For each of 20 point defects in crystals that contain cobalt, the table gives the outward shift of the neighbours and defect formation energy as calculated with PBEsol in VASP 6.6.1.

```
crystal	crystal structure	defect	mean outward shift of neighbours (Å)	defect formation energy (eV)
LaCo2B2	I4/mmm	La-on-Co antisite, cell of 25 atoms	0.43	6.6
TiCoAs	half-Heusler	Ti vacancy, cell of 23 atoms	-0.04	4.3
TaCo2Rh	P4/mmm	Rh vacancy, cell of 31 atoms	-0.04	2.9
CoNiGe4	R-3m	Ge-on-Co antisite, cell of 24 atoms	0.16	2.2
Co4SiGe	Pmc2_1	Co-on-Si antisite, cell of 24 atoms	0.00	2.2
Li3VCo2O6	C2/m	Li vacancy (site 1 of 2), cell of 23 atoms	0.06	2.2
ZrCo2	cubic Laves	Zr vacancy, cell of 23 atoms	-0.06	2.1
CoNiB2	Amm2	Ni vacancy, cell of 23 atoms	-0.04	2.1
Fe6CoPt	P4/mmm	Co vacancy, cell of 31 atoms	-0.06	1.9
TiAl2CoNi2	Amm2	Ni vacancy (next to 6 Al, 2 Co, 4 Ni and 2 Ti), cell of 23 atoms	-0.01	1.3
Co2NiSi6	P-3m1	Ni-on-Si antisite (next to 1 Co and 3 Ni), cell of 36 atoms	0.07	1.1
TiNbCo4	F-43m	Co-on-Nb antisite, cell of 24 atoms	-0.05	1.0
Al2CoRu	Heusler	Al-on-Co antisite, cell of 32 atoms	0.11	0.7
MnCoNi6	P4/mmm	Mn-on-Ni antisite (next to 4 Mn and 8 Ni), cell of 32 atoms	0.01	0.7
Fe2CoNi	P4/mmm	Ni-on-Co antisite, cell of 32 atoms	0.00	0.3
Co3NiSi8	Cmmm	Ni-on-Co antisite (site 2 of 2), cell of 24 atoms	0.02	0.2
CoNi3Si8	Pmmm	Ni-on-Si antisite (next to 4 Ni), cell of 24 atoms	0.16	0.1
Al2Co	CdI2 type	Al-on-Co antisite, cell of 27 atoms	0.17	-0.2
AlCoNi	P3m1	Ni-on-Co antisite, cell of 27 atoms	0.01	-0.3
TiAlCo2	P4/mmm	Al-on-Ti antisite, cell of 32 atoms	0.00	-0.5
```

Within this set, the defect formation energy gives no useful indication of the outward shift of the neighbours.

Energies are for neutral defects. Atoms removed or added are exchanged with the pure elements.